Crystals of two elements, calculated net spin moments per atom

The net spin moments per atom below were calculated for 10 crystals of two elements with LDA, using FLEUR. The structures used here were relaxed with PBEsol in advance. The mean atomic mass is not a calculated result. It follows from the formula.

```
crystal,structure,net moment per atom (μB),mean atomic mass (u)
GdCd,CsCl type,3.688,134.83
FeNi,Imma,1.476,57.27
FeRu,CsCl type,1.318,78.46
ZrV,CsCl type,0.457,71.08
MnS2,Pa-3,0.334,39.69
Zr3V,Fm-3m,0.325,81.15
TmMg3,Cu3Au type,0.311,60.46
CoMo3,Pm-3n,0.182,86.70
CoW,CsCl type,0.000,121.39
CoSe2,Pa-3,0.000,72.29
```

Sorting by net spin moment per atom leaves the mean atomic mass without a clear pattern. Averaged over the 3 crystals that contain cobalt, the net spin moment per atom is 0.061 μB. Over the remaining crystals it is 1.130 μB.